**Crystals of space group I4/mmm: calculated maximum zone-centre phonon frequency without LO shift and density**

The values below are maximum zone-centre phonon frequency without LO shift and density of 8 crystals of space group I4/mmm, computed with PBEsol as implemented in the unnamed plane-wave code.

\begin{tabular}{lrr}
\hline
crystal & max. phonon at Γ, no LO shift (cm⁻¹) & density (g/cm³) \\
\hline
Hf8Cr & 188 & 13.5 \\
BaCu2As2 & 199 & 6.9 \\
ThRu2Ge2 & 290 & 10.8 \\
Zn2AlCu5 & 301 & 8.1 \\
YSc2InP4 & 334 & 4.3 \\
ThPt2Si2 & 428 & 12.8 \\
Ba3Bi2O6 & 559 & 7.4 \\
NbRu2N3 & 625 & 9.4 \\
\hline
\end{tabular}

In this table, maximum zone-centre phonon frequency without LO shift and density show no clear relation. The highest density in the table belongs to Hf8Cr (13.5 g/cm³), the lowest to YSc2InP4 (4.3 g/cm³).